Listed below are the minimum direct gap and mean nearest-neighbour distance of 6 crystals of two elements, as calculated with LDA in Quantum ESPRESSO 7.5. The mean atomic mass is taken from the formula of each crystal rather than from the calculations.

| crystal | structure | mean atomic mass (u) | minimum direct gap (eV) | mean nearest-neighbour distance (Å) |
|---|---|---|---|---|
| SiO2 | C2/m | 20.03 | 6.2 | 1.7620 |
| WO3 | P4/nmm | 57.96 | 0.6 | 1.8292 |
| Si3N4 | I-43d | 20.04 | 4.2 | 1.7365 |
| SiO2 | I4_1/amd | 20.03 | 7.2 | 1.7526 |
| ZnSe | P4/nmm | 72.18 | 1.5 | 2.4762 |
| CaSe | P6_3/mmc | 59.52 | 2.4 | 2.8275 |

The mean nearest-neighbour distance is largest for CaSe (2.8275 Å) and smallest for Si3N4 (1.7365 Å). Crystals with a higher mean atomic mass mostly have a larger mean nearest-neighbour distance as well. This does not hold for Si3N4 and SiO2 (C2/m). The mean atomic mass of Si3N4 is higher (20.04 u against 20.03 u), but its mean nearest-neighbour distance of 1.7365 Å is smaller than the 1.7620 Å of SiO2 (C2/m).